## Calculated change in volume per atom and distance to the site's neighbours for point defects in crystals that contain boron

The change in volume per atom and distance to the site's neighbours given here for 13 point defects in crystals that contain boron are results of PET-OMat-S calculations carried out with UPET.

```
crystal      crystal structure                                                               defect  change in volume (%)  mean distance to neighbours (Å)
YB6                      Pm-3m                                                             12.5% Er                −0.115                           3.0078
Al4B4Sb5As3               P3m1                                           Se-doped, cell of 48 atoms                 1.437                           2.6810
Mg2WB6                  P6/mmm                                           Zn-doped, cell of 36 atoms                −0.001                           2.5214
GaB4P5                      Cm                                           Zn-doped, cell of 30 atoms                 3.894                           2.2458
AlIn2BN4                   I-4                                           Zn-doped, cell of 40 atoms                −1.142                           2.1539
BP                        R-3m                                                             3.12% Ge                 0.616                           2.1043
B5As2P3                   Imm2                                                              6.67% S                −0.079                           2.0205
Fe3CoB4                     Pm                                                              6.25% P                 2.375                           1.9931
In2BP2N                   P3m1                                           Ge-doped, cell of 24 atoms                 5.162                           1.9216
InB2N3                  Cmc2_1                                           Be-doped, cell of 48 atoms                 1.141                           1.7757
Al3BN4                   P-42m  Si-doped, +2.4% biaxial strain in the (001) plane, cell of 32 atoms                 0.738                           1.7628
ZrAlB4                    Pmmm                                            C-doped, cell of 24 atoms                −0.707                           1.7058
B5PN4                      R3m                                                              8.33% C                 1.218                           1.5896
```

- No systematic connection between the change in volume per atom and the distance to the site's neighbours can be made out from the values listed.
- The mean distance to the site's neighbours is 1.8407 Å for the 5 crystals that contain nitrogen and 2.2850 Å for all others in the table.
- YB6 with 12.5% Er has the largest distance to the site's neighbours of the table, 3.0078 Å, and B5PN4 with 8.33% C the smallest, 1.5896 Å.